### Computed maximum shift of a host atom, defect formation energy and outward shift of the neighbours for point defects in crystals that contain selenium

We calculated the maximum shift of a host atom, defect formation energy and outward shift of the neighbours of 11 point defects in crystals that contain selenium using PET-OMat-S as implemented in UPET, and the results are collected in the following table.

| crystal | crystal structure | defect | max. shift of a host atom (Å) | defect formation energy (eV) | mean outward shift of neighbours (Å) |
|---|---|---|---|---|---|
| Zn4Te3Se | Amm2 | Te vacancy (site 2 of 2), cell of 31 atoms | 1.339 | 2.836 | −0.196 |
| Sc2Te2Se | – | Se vacancy, sheet, cell of 34 atoms | 0.349 | 3.379 | 0.346 |
| NaInSe2 | R-3m | Na-on-In antisite, cell of 28 atoms | 0.172 | 1.042 | 0.170 |
| PbBi2Se4 | – | Se vacancy (3-fold site), sheet, cell of 27 atoms | 0.167 | 1.683 | −0.027 |
| Mg2Zn3TeSe4 | R3m | Te-on-Se antisite (site 4 of 4), cell of 40 atoms | 0.149 | 0.933 | 0.141 |
| Hf3SnSe2S6 | – | Se-on-S antisite (next to 2 Hf and 1 Sn), sheet, cell of 36 atoms | 0.122 | 0.249 | 0.015 |
| CdHgSeS | R3m | S-on-Se antisite, cell of 28 atoms | 0.102 | 0.062 | −0.086 |
| Mn6TeSe5 | R32 | Se vacancy (site 2 of 2), cell of 23 atoms | 0.098 | 2.572 | 0.063 |
| PtTeSe | P3m1 | Se vacancy, cell of 26 atoms | 0.089 | 1.625 | 0.061 |
| Pb3SeS2 | C2/m | Se-on-S antisite (site 3 of 3), cell of 36 atoms | 0.065 | −0.017 | 0.055 |
| Pb2SeS | R-3m | Se-on-S antisite, cell of 28 atoms | 0.057 | −0.010 | 0.056 |

- The defect formation energy ranges from −0.017 eV for the Se-on-S antisite in Pb3SeS2 to 3.379 eV for the Se vacancy in Sc2Te2Se.
- The maximum shift of a host atom and the defect formation energy tend to increase together, so that crystals whose maximum shift of a host atom is larger mostly show a higher defect formation energy.
- For the Na-on-In antisite in NaInSe2 and the Se vacancy in Mn6TeSe5 the tendency does not hold. With 0.172 Å, the maximum shift of a host atom of the Na-on-In antisite in NaInSe2 is larger than the 0.098 Å of the Se vacancy in Mn6TeSe5, yet its defect formation energy, 1.042 eV, is lower than 2.572 eV.
- Averaged over the 4 crystals that contain sulfur, the defect formation energy is 0.071 eV, compared with 2.010 eV for the others.

The defects are neutral. Their energies refer to the exchange of atoms with the pure elements.